Below are formation energy, volume per atom and density of states near the Fermi level for 13 crystals of two elements. They come from calculations with PBEsol, carried out in GPAW.

```
crystal    structure  formation energy (eV/atom)  volume per atom (Å³)  DOS within 0.2 eV of the Fermi level (states/eV per atom)
GePb     zinc blende                        0.26                 31.39                                                      0.163
HfSn           P2_13                       -0.37                 21.89                                                      0.845
SnP        rock salt                       -0.09                 20.91                                                      0.315
Sc3Al     Cu3Au type                       -0.26                 20.90                                                      1.369
ZrGe2           Cmcm                       -0.71                 17.73                                                      0.251
Ta3Cu     Cu3Au type                        0.16                 16.29                                                      1.160
TaW2          I4/mmm                       -0.11                 16.24                                                      0.367
HfV2     cubic Laves                        0.03                 15.79                                                      2.192
TiCu         WC type                        0.10                 13.82                                                      1.081
Ge3C2           Imm2                        0.49                 13.67                                                      0.084
AlCu4           I4/m                       -0.16                 11.95                                                      0.294
ZnCu6           C2/m                       -0.03                 11.71                                                      0.294
NiCu           P-3m1                        0.03                 10.90                                                      1.131
```

The volume per atom is largest for GePb, with 31.39 Å³, and smallest for NiCu, with 10.90 Å³. In this table I see no clear relation between formation energy and volume per atom. For the 5 entries that contain copper, the mean volume per atom is 12.93 Å³. The remaining entries give 19.82 Å³.